Calculations with PBEsol in GPAW 26.7.0 give the band gap, formation energy and effective electron mass of the 11 crystals of space group C2/c shown in the table. The mean atomic mass is not a result of the calculations. It follows directly from the chemical formula.

```
crystal	band gap (eV)	mean atomic mass (u)	formation energy (eV/atom)	electron mass (mₑ)
Na3I2Cl	3.58	60	-1.5476	0.3
CsAlS2	3.46	56	-1.3552	0.3
ScInSi2O7	3.58	30	-2.7374	0.5
Cu2GeO2	0.92	46	-0.6972	0.5
SiGeO4	4.13	27	-2.1368	0.5
FeP4	0.84	36	-0.4847	0.5
Sr2ScBiO6	2.00	53	-2.5211	0.5
Li7TaAs4	1.54	44	-0.6574	0.7
CrSeO4	0.55	32	-0.8786	0.7
Li7NbAs4	1.38	37	-0.6606	0.8
Li7VAs4	0.91	33	-0.6227	1.5
```

Of all entries, FeP4 has the highest formation energy (-0.4847 eV/atom) and ScInSi2O7 the lowest (-2.7374 eV/atom). As a rule, though not without exception, a crystal with a higher formation energy has a smaller band gap. An exception: Li7TaAs4 has a higher formation energy than CrSeO4 (-0.6574 eV/atom and -0.8786 eV/atom), but the band gap of Li7TaAs4, 1.54 eV, is larger than that of CrSeO4, 0.55 eV. A further exception is Na3I2Cl. Its formation energy is higher than that of Sr2ScBiO6 (-1.5476 eV/atom against -2.5211 eV/atom), yet its band gap is larger (3.58 eV against 2.00 eV). In the series Li7VAs4 -0.6227 eV/atom, Li7NbAs4 -0.6606 eV/atom, Li7TaAs4 -0.6574 eV/atom, one element moves down a group of the periodic table, but the formation energy does not change in one direction throughout. For the 5 entries that contain oxygen, the formation energy averages -1.7942 eV/atom. For all other entries it averages -0.8880 eV/atom. With PBEsol, calculated band gaps usually come out smaller than measured values.